## Crystals of space group P4/mmm: transverse speed of sound, Poisson's ratio and maximum zone-centre phonon frequency without LO shift

Calculations with SevenNet-l3i5 in SevenNet give the transverse speed of sound, Poisson's ratio and maximum zone-centre phonon frequency without LO shift of the 13 crystals of space group P4/mmm listed here.

| crystal | transverse speed of sound (km/s) | Poisson's ratio | max. phonon at Γ, no LO shift (cm⁻¹) |
|---|---|---|---|
| In2Pd | 1.04 | 0.4318 | 163 |
| YCd4SbO4 | 1.82 | 0.3614 | 420 |
| BaCaW2S6 | 2.08 | 0.3852 | 510 |
| Ca2ZnCdSe4 | 2.33 | 0.2901 | 216 |
| FeCu3 | 2.34 | 0.3837 | 271 |
| TaTeF2 | 2.43 | 0.3134 | 476 |
| TiNbAl5Co | 2.60 | 0.3853 | 348 |
| MnCrS2 | 2.82 | 0.2998 | 248 |
| TiVPb2O6 | 2.91 | 0.3138 | 632 |
| RbLaSn2O6 | 3.56 | 0.2570 | 655 |
| Zr3HfN4 | 3.73 | 0.2901 | 500 |
| Ba2ZrTiO6 | 3.97 | 0.2488 | 668 |
| Mg3BN3 | 4.29 | 0.3013 | 1774 |

There is a tendency for a higher transverse speed of sound to go with a higher maximum zone-centre phonon frequency without LO shift. One counterexample is MnCrS2, whose transverse speed of sound of 2.82 km/s is higher than that of BaCaW2S6 (2.08 km/s), although its maximum zone-centre phonon frequency without LO shift, 248 cm⁻¹, is lower than the 510 cm⁻¹ of BaCaW2S6.